### The mean nearest-neighbour distances of crystals that contain boron

The mean nearest-neighbour distances of 13 crystals that contain boron are listed below. They were computed with Quantum ESPRESSO 7.5, using PBEsol. The mean atomic mass depends only on the formula, not on the calculations.

```
crystal,mean atomic mass (u),mean nearest-neighbour distance (Å)
Sc2AlBN4 (R3m),23,2.05
Sc2In2BN5 (R3m),40,2.16
Cr3AlB4 (Pmmm),28,1.95
CrB2 (P6/mmm),25,1.89
B7As2N5 (I-4m2),21,1.68
ScAlBN3 (P3m1),21,1.76
PtRh5B6 (R32),65,2.08
LaYB6C6 (R3m),26,1.67
B4SbAs5 (R3m),54,2.11
Al2B2PN3 (Cm),19,1.64
Pd2B (I4/mcm),75,2.32
Zr6SiSnB (P-6),78,2.69
Cr5SiB2 (I4/mcm),39,2.11
```

Of all crystals in the table, Zr6SiSnB has the largest mean nearest-neighbour distance, at 2.69 Å. The smallest mean nearest-neighbour distance belongs to Al2B2PN3, at 1.64 Å. Most crystals with a larger mean nearest-neighbour distance also have a higher mean atomic mass. The rule is not strict.

Compare Sc2AlBN4 with LaYB6C6. The mean nearest-neighbour distance is larger for Sc2AlBN4 (2.05 Å) than for LaYB6C6 (1.67 Å). Still, the mean atomic mass of Sc2AlBN4 is lower, at 23 u against 26 u. Sc2AlBN4 and PtRh5B6 have nearly the same mean nearest-neighbour distance, 2.05 Å and 2.08 Å. Their mean atomic mass differs clearly, 23 u against 65 u.